Values of band gaps calculated for crystals of three elements

Below are the band gaps of 12 crystals of three elements, obtained from DD-PBE0 calculations in the unnamed code. Geometries come from a separate, earlier relaxation with r2SCAN. The column of mean atomic mass is fixed by the composition and does not depend on the calculations.

\begin{tabular}{lrr}
\hline
crystal & mean atomic mass (u) & band gap (eV) \\
\hline
LaNbO4 (C2/m) & 49 & 5.4 \\
HfRhSb (half-Heusler) & 134 & 1.4 \\
HfSiO4 (I4\_1md) & 45 & 5.9 \\
HfRhP (half-Heusler) & 104 & 1.2 \\
Mg6Se5S (P-62m) & 48 & 3.7 \\
Ga2Se2S (Imm2) & 66 & 2.4 \\
Mg2SeS (I-42d) & 40 & 4.6 \\
BaZrN2 (P4/nmm) & 64 & 2.1 \\
YNbO4 (C2/m) & 41 & 5.6 \\
AlAuSe2 (I-42d) & 95 & 0.9 \\
HfSi3O8 (Immm) & 33 & 6.5 \\
ScCuS2 (I-42d) & 43 & 2.0 \\
\hline
\end{tabular}

Ordered by band gap, the crystals fall roughly into the reverse order of mean atomic mass. One departure from this trend concerns LaNbO4 and ScCuS2. Although the band gap of LaNbO4 is larger (5.4 eV versus 2.0 eV), its mean atomic mass is higher (49 u versus 43 u). No crystal in the table exceeds HfSi3O8 in band gap, at 6.5 eV, and none falls below AlAuSe2, at 0.9 eV.